In this example we consider 11 point defects in crystals that contain germanium. For each of them the density of states near the Fermi level, maximum atomic spin moment and change in volume per atom were calculated at the PBEsol level using the unnamed plane-wave code, and the results are collected in the following table.

| crystal | crystal structure | defect | DOS within 0.4 eV of the Fermi level (states/eV per atom) | max. spin moment of an atom (μB) | change in volume (%) |
|---|---|---|---|---|---|
| Ge2Sn | P3m1 | Mn-doped, cell of 24 atoms | 0.20 | 3.2 | -2.5 |
| ScZrGa2Ge2 | Amm2 | Mn-doped, cell of 36 atoms | 0.44 | 2.8 | -1.1 |
| Fe6Ge2B | P-62m | Si-doped, cell of 27 atoms | 0.68 | 2.2 | -0.9 |
| Ge3Sn | P3m1 | Mn-doped, cell of 36 atoms | 0.15 | 3.2 | -0.6 |
| MnCo2Ge | Heusler | Cu-doped, cell of 32 atoms | 0.53 | 2.9 | -0.5 |
| Ti6Ni16Ge7 | Fm-3m | Mn-doped, cell of 29 atoms | 0.73 | 3.5 | -0.3 |
| LaMn2Ge2 | I4/mmm | As-doped, cell of 25 atoms | 0.66 | 2.0 | -0.3 |
| Fe3Ge | P6_3/mmc | Ni-doped, cell of 24 atoms | 0.87 | 2.1 | -0.2 |
| FeGe2 | I4/mcm | Co-doped, cell of 24 atoms | 0.55 | 1.4 | -0.2 |
| Mn2Ge | P6_3/mmc | Ga-doped, cell of 36 atoms | 0.96 | 2.3 | 0.3 |
| Fe3Ge2 | P-6m2 | 11.1% Al | 0.81 | 1.8 | 1.7 |

When we compare change in volume per atom and density of states near the Fermi level, we find that the two tend to rise together: a larger change in volume per atom mostly goes with a higher density of states near the Fermi level. The tendency does not hold for every pair. Compare Mn-doped Ge3Sn and Mn-doped ScZrGa2Ge2: Mn-doped Ge3Sn has the larger change in volume per atom (-0.6 % against -1.1 %), while its density of states near the Fermi level is lower (0.15 states/eV per atom against 0.44 states/eV per atom).

Cu-doped MnCo2Ge and Si-doped Fe6Ge2B likewise do not follow the pattern. Of the two, Cu-doped MnCo2Ge has the larger change in volume per atom (-0.5 %, compared with -0.9 % for Si-doped Fe6Ge2B). Its density of states near the Fermi level, however, is lower, with 0.53 states/eV per atom for Cu-doped MnCo2Ge and 0.68 states/eV per atom for Si-doped Fe6Ge2B. Of the crystals in the table, Ga-doped Mn2Ge has the highest density of states near the Fermi level, 0.96 states/eV per atom, and Mn-doped Ge3Sn has the lowest, 0.15 states/eV per atom.